The table below lists the volume per atom and formation energy of 10 crystals of space group P-3m1, as I calculated them with LDA in VASP 6.6.1. I did not calculate the mean atomic mass. It follows directly from the formula of each crystal. Volumes from LDA are usually slightly smaller than measured ones, which makes the densities slightly too high.

| crystal | mean atomic mass (u) | volume per atom (Å³) | formation energy (eV/atom) |
|---|---|---|---|
| InAuI4 | 136.6 | 31.698 | −0.513 |
| InAuSn2 | 137.3 | 24.924 | −0.099 |
| CuAu5Sn6 | 146.7 | 21.258 | −0.198 |
| Ga2Ge2Se5 | 75.5 | 20.904 | −0.348 |
| CoCu2Pd3Sn6 | 101.5 | 18.215 | −0.336 |
| Co5CuSn6 | 89.2 | 16.282 | −0.114 |
| W2Mo | 154.5 | 15.399 | −0.005 |
| Li13Ge5 | 25.2 | 14.062 | −0.426 |
| NiRu2Si6 | 47.7 | 14.027 | −0.385 |
| ZrNbC2 | 52.0 | 11.754 | −0.741 |

No crystal here has a formation energy above that of W2Mo (−0.005 eV/atom) or below that of ZrNbC2 (−0.741 eV/atom). In most pairs of crystals, the one with the higher mean atomic mass also has the higher formation energy. One deviation concerns InAuI4 and Ga2Ge2Se5: with 136.6 u against 75.5 u, InAuI4 has the higher mean atomic mass, yet its formation energy, −0.513 eV/atom, is lower than the −0.348 eV/atom of Ga2Ge2Se5. The crystals InAuI4 and InAuSn2 have nearly the same mean atomic mass (136.6 u and 137.3 u), but their formation energy differs clearly: −0.513 eV/atom against −0.099 eV/atom.